### Crystals that contain barium: formation energy, density and band gap

For 7 crystals that contain barium, the table gives the formation energy, density and band gap that r2SCAN calculations in VASP 6.6.1 yield.

| crystal | structure | formation energy (eV/atom) | density (g/cm³) | band gap (eV) |
|---|---|---|---|---|
| Ba3Ni | Cmmm | 0.069 | 3.975 | 0.00 |
| BaGe2O5 | P-1 | -2.220 | 6.051 | 2.87 |
| BaSrHfSnO6 | P4/n | -3.136 | 7.383 | 4.90 |
| BaLiTiNbO6 | F-43m | -3.055 | 5.080 | 2.09 |
| Ba2GeTeSe2S | Pm | -1.528 | 4.826 | 1.56 |
| Ba2TaBiO6 | Fm-3m | -2.803 | 7.917 | 2.99 |
| Ba2AgSb | Heusler | -0.865 | 5.805 | 0.46 |

Of all entries, Ba2TaBiO6 has the highest density, at 7.917 g/cm³, and Ba3Ni the lowest density, at 3.975 g/cm³. When we move to crystals whose density is higher, the band gap mostly becomes larger too. Ba2TaBiO6 runs against this tendency: its density is higher than that of BaSrHfSnO6 (7.917 g/cm³ against 7.383 g/cm³), yet its band gap is smaller (2.99 eV against 4.90 eV).

Some of these crystals exist only on paper, and calculations like these cannot show whether all of them can be made.